Calculated lattice parameter b and lattice parameter a of crystals of space group Fddd

For 6 crystals of space group Fddd, the lattice parameter b and lattice parameter a were calculated in GPAW at the r2SCAN level and are listed below.

```
crystal  b (Å)  a (Å)
TiGe2     8.61   5.03
HfSi2     8.60   5.04
RbC8      8.57   4.95
TaSi2     8.55   4.78
TiSi2     8.23   4.78
Al2Ru     7.99   4.71
```

Crystals with a larger lattice parameter b mostly have a larger lattice parameter a as well, though not in every case. Compare TiGe2 with HfSi2. The lattice parameter b of TiGe2 is larger (8.61 Å against 8.60 Å), yet its lattice parameter a (5.03 Å) is smaller than that of HfSi2 (5.04 Å). The largest lattice parameter a in the table belongs to HfSi2 (5.04 Å), the smallest to Al2Ru (4.71 Å).